For 13 crystals that contain calcium, the band gap, formation energy and volume per atom were determined by calculation. The method was PBE and the code was SIESTA 5.4.2.

| crystal | band gap (eV) | formation energy (eV/atom) | volume per atom (Å³) |
|---|---|---|---|
| BaCaMg2Zn2 (Amm2) | 0.00 | -0.127 | 25.94 |
| CaZn2Ag (Heusler) | 0.00 | -0.159 | 18.93 |
| SrCaCr2Bi4 (P4mm) | 0.00 | -0.234 | 29.72 |
| Ca2Ge (P6_3/mmc) | 0.00 | -0.629 | 27.01 |
| Ca2Li2SbAs (P4mm) | 0.72 | -0.675 | 30.25 |
| BaCaIN (Pmm2) | 0.00 | -1.212 | 33.63 |
| Ca4GeBr4 (P-43m) | 0.48 | -1.483 | 36.15 |
| SrCaMg2O8 (P-1) | 2.79 | -1.827 | 12.07 |
| Ca2RuO4 (I4/mmm) | 0.00 | -2.148 | 12.84 |
| SrCaTiRuO6 (Pmmm) | 0.00 | -2.573 | 12.03 |
| Ca2ZrSnO6 (P4/mmm) | 2.18 | -2.643 | 13.93 |
| Ca2HfGeO6 (Fm-3m) | 4.07 | -2.779 | 12.30 |
| SrCaZrHfO6 (F-43m) | 3.40 | -3.343 | 14.21 |

BaCaMg2Zn2 shows the highest formation energy of the set (-0.127 eV/atom). At the other end lies SrCaZrHfO6, with -3.343 eV/atom. A higher formation energy is, for the most part, accompanied by a smaller band gap. Ca2Li2SbAs and SrCaTiRuO6 run counter to this tendency. The formation energy of Ca2Li2SbAs (-0.675 eV/atom) exceeds that of SrCaTiRuO6 (-2.573 eV/atom), whereas the band gap of Ca2Li2SbAs (0.72 eV) is larger than that of SrCaTiRuO6 (0.00 eV). Among the 6 crystals that contain oxygen, the mean formation energy is -2.552 eV/atom. The remaining crystals have a mean of -0.646 eV/atom.